Below are 12 films with (010) faces, each with its electron affinity and band gap as calculated with LDA in CP2K. All calculations use structures relaxed beforehand with PBEsol.

```
crystal	crystal structure	film	electron affinity (eV)	band gap (eV)
Mg2ZnO3(010)	Immm	4.2 Å	3.1	2.2
Cu2BrCl(010)	Pmc2_1	19.8 Å	4.5	0.7
Al3InN4(010)	Cm	4.8 Å	4.4	1.1
Al5InAs3P3(010)	Cm	12.0 Å	4.4	1.0
ZrTiPb2O6(010)	Amm2	8.0 Å	3.2	2.6
GaInN2(010)	Cm	5.0 Å	5.1	0.6
Al4Sb3As(010)	Cm	4.3 Å	3.9	1.5
CsRbSiI5Br(010)	Imm2	7.9 Å	5.3	0.5
Ti2N2O(010)	Cmc2_1	9.0 Å	2.9	2.0
ScAl2InO6(010)	P2_1/c	5.1 Å	4.5	2.0
Si4GeSn(010)	Imm2	4.0 Å, H-capped	3.2	1.6
La2MgTiO6(010)	P2_1/c	5.6 Å	2.3	3.2
```

Where the band gap is larger, the electron affinity is mostly smaller. The tendency does not hold between ZrTiPb2O6(010) and Ti2N2O(010): the band gap is 2.6 eV for ZrTiPb2O6(010) and 2.0 eV for Ti2N2O(010), but the electron affinity is 3.2 eV for ZrTiPb2O6(010) and 2.9 eV for Ti2N2O(010), so ZrTiPb2O6(010) has the larger electron affinity. The 5 crystals that contain oxygen have a mean band gap of 2.4 eV, the others a mean of 1.0 eV. CsRbSiI5Br(010) marks the lower end of the band gap values with 0.5 eV, and La2MgTiO6(010) the upper end with 3.2 eV.